# Computed lattice parameter a and minimum direct gap in a set of crystals of space group I-42d that contain tellurium

The table below lists lattice parameter a and minimum direct gap for 14 crystals of space group I-42d that contain tellurium, calculated with HSE06 in the unnamed code.

```
crystal  a (Å)  minimum direct gap (eV)
ZnBeTe2   5.90                    2.854
MgZnTe2   6.32                    2.696
YCuTe2    6.43                    2.233
AlCuTe2   6.07                    2.226
AlAgTe2   6.38                    2.087
ScCuTe2   6.25                    2.064
MgHgTe2   6.50                    1.576
GaCuTe2   6.06                    1.324
AlAuTe2   6.26                    1.152
InCuTe2   6.25                    1.030
AgInTe2   6.53                    0.983
HgZnTe2   6.36                    0.954
Ga2GeTe   5.98                    0.952
In2GeTe   6.40                    0.378
```

The lattice parameter a ranges from 5.90 Å for ZnBeTe2 to 6.53 Å for AgInTe2. A plot of the minimum direct gap against the lattice parameter a for these crystals would show no clear trend.